## Computed distance to the site's neighbours and maximum gap near the Fermi level of point defects in crystals that contain scandium

This table covers 12 point defects in crystals that contain scandium. The columns give distance to the site's neighbours and maximum gap near the Fermi level, calculated with r2SCAN using VASP.

\begin{tabular}{lrrrr}
\hline
crystal & crystal structure & defect & mean distance to neighbours (Å) & max. gap near the Fermi level (eV) \\
\hline
Sc2CdS4 & spinel & 12.5\% Sb & 2.8428 & 0.313 \\
Sc4C3 & I-43d & Ge-doped, cell of 28 atoms & 2.5105 & 0.424 \\
Sc3InN4 & I4/mmm & 6.25\% C & 2.2893 & 0.508 \\
ScInN2 & P2/m & 16.7\% Se & 2.7423 & 0.516 \\
Sc5AlN6 & P2/m & O-doped, cell of 24 atoms & 2.2623 & 0.707 \\
ScAlInN3 & P3m1 & Hg-doped, cell of 36 atoms & 2.2514 & 0.949 \\
Sc4InN5 & Immm & 12.5\% Hf & 2.2205 & 1.001 \\
YSc4InN6 & Cm & Hf-doped, cell of 24 atoms & 2.2353 & 1.020 \\
Y2ScGaN4 & R-3m & 25\% Ca & 2.4725 & 1.069 \\
Sc2InN3 & Immm & 25\% Zr & 2.2635 & 1.395 \\
ScTaO4 & I-4m2 & 5\% F & 2.2391 & 3.473 \\
ScAlO3 & Pnma & 25\% Hf & 2.2354 & 5.043 \\
\hline
\end{tabular}

Where the distance to the site's neighbours is larger, the maximum gap near the Fermi level is usually smaller. Y2ScGaN4 with 25% Ca and O-doped Sc5AlN6 go against the tendency. The distance to the site's neighbours is larger for Y2ScGaN4 with 25% Ca, at 2.4725 Å against 2.2623 Å. Its maximum gap near the Fermi level is still larger, at 1.069 eV against 0.707 eV. The mean maximum gap near the Fermi level is 0.896 eV among the 8 crystals that contain nitrogen. It is 2.313 eV among the others.